Calculated bulk modulus, maximum zone-centre phonon frequency without LO shift, formation energy and elastic constant C33 of crystals of space group P3m1

The table below lists the bulk modulus, maximum zone-centre phonon frequency without LO shift, formation energy and elastic constant C33 of 19 crystals of space group P3m1, all calculated with PET-OMAD-S in UPET.

| crystal | bulk modulus (GPa) | max. phonon at Γ, no LO shift (cm⁻¹) | formation energy (eV/atom) | C33 (GPa) |
|---|---|---|---|---|
| ZrHfNbN3 | 259 | 559.8 | -1.6998 | 384.7 |
| AlWN2 | 252 | 843.7 | -0.7687 | 614.1 |
| WSiN2 | 273 | 992.4 | -0.6986 | 467.4 |
| Zn3CdTeS3 | 62 | 331.3 | -0.6169 | 123.0 |
| TiTa4WC6 | 300 | 709.0 | -0.6069 | 446.3 |
| ZnCd3TeSe3 | 50 | 215.7 | -0.5284 | 87.8 |
| Pb3TeSeS | 48 | 175.8 | -0.4738 | 62.6 |
| AlGa2P3 | 80 | 431.8 | -0.4567 | 156.9 |
| ZnCd4HgTe4Se2 | 44 | 189.2 | -0.3683 | 74.1 |
| Ga2AsP | 70 | 336.4 | -0.3440 | 148.6 |
| GaAuPdSb | 106 | 198.7 | -0.2898 | 171.2 |
| Al3Sb2P | 59 | 407.2 | -0.2018 | 116.9 |
| In6Sb2AsP3 | 52 | 311.3 | -0.1185 | 97.2 |
| In2SbAs | 45 | 198.1 | -0.1114 | 87.7 |
| AlGaBiAs | 50 | 337.0 | -0.0879 | 99.4 |
| InAgSn | 59 | 137.6 | 0.0238 | 92.1 |
| In4B2Sb3P3 | 65 | 664.6 | 0.1154 | 141.3 |
| Ge4SnPb | 48 | 247.6 | 0.1416 | 90.7 |
| Si5Sn3 | 63 | 436.1 | 0.1670 | 130.3 |

The bulk modulus is highest for TiTa4WC6 (300 GPa) and lowest for ZnCd4HgTe4Se2 (44 GPa). There is a general tendency for the elastic constant C33 to be higher where the bulk modulus is higher. A counterexample is provided by TiTa4WC6 and AlWN2. With a bulk modulus of 300 GPa, TiTa4WC6 lies above AlWN2 at 252 GPa, but its elastic constant C33, at 446.3 GPa, is lower than the 614.1 GPa found for AlWN2. A useful split is between the 3 crystals that contain tungsten and the others. The mean bulk modulus is 275 GPa for the former and 72 GPa for the latter.